Table of band gap and effective hole mass for crystals of space group C2

For 7 crystals of space group C2, the band gap and effective hole mass were calculated with PBE using CP2K and are given below. Before the present calculations, all structures had been relaxed using r2SCAN. The mean atomic mass is not a result of the calculations but follows from the chemical formula.

```
crystal,band gap (eV),hole mass (mₑ),mean atomic mass (u)
Si3GeO8,5.0,2.24,23.7
Si6GeSnO16,4.2,2.89,25.7
LuYTa2O8,4.1,1.88,62.8
SiGe3O8,3.9,2.64,31.2
Mg3Zn3Ga4N8,1.1,0.40,36.7
Si11Sn,0.6,0.21,35.6
Si11C,0.5,0.25,26.7
```

A general tendency is observed for the effective hole mass and the band gap to rise together. One departure is seen for Si6GeSnO16, whose effective hole mass of 2.89 mₑ is larger than the 2.24 mₑ of Si3GeO8, while its band gap of 4.2 eV is smaller than the 5.0 eV of Si3GeO8. A mean band gap of 4.3 eV is found for the 4 crystals that contain oxygen. The others average 0.7 eV.